The formation energy and mean nearest-neighbour distance of crystals that contain nitrogen

For this report I calculated the formation energy and mean nearest-neighbour distance of 15 crystals that contain nitrogen, using PET-OMat-S in UPET, and the results are gathered in the table below. Whether each of these crystals can be made is not something this type of calculation can show, and some of them exist only on paper.

```
crystal,structure,formation energy (eV/atom),mean nearest-neighbour distance (Å)
Zr2Hf3N5,I4/mmm,-1.8111,2.25
HfTi2N3,Immm,-1.7811,2.14
Sc3AlN4,Pm-3m,-1.6763,2.22
Y2Sc5InN8,C222,-1.5946,2.27
Zr2HfCN2,Immm,-1.5741,2.28
ZrHfTaN3,P2_1/m,-1.5331,2.23
ZrNb5N6,P-3m1,-1.0592,2.23
Zr2CrCN2,P-3m1,-1.0512,2.22
KScI2N2,P4/mbm,-0.9707,2.35
Al2GaInN4,P1,-0.8077,1.95
AlN,WC type,-0.6851,2.08
Al2In4Sb3N3,Cm,-0.1775,2.28
WN,zinc blende,0.0941,2.02
ZnCdIN,R3m,0.1870,2.48
Sn3P2N2,P2_1/m,0.2816,2.21
```

Knowing the formation energy of a crystal in this table does not say much about its mean nearest-neighbour distance.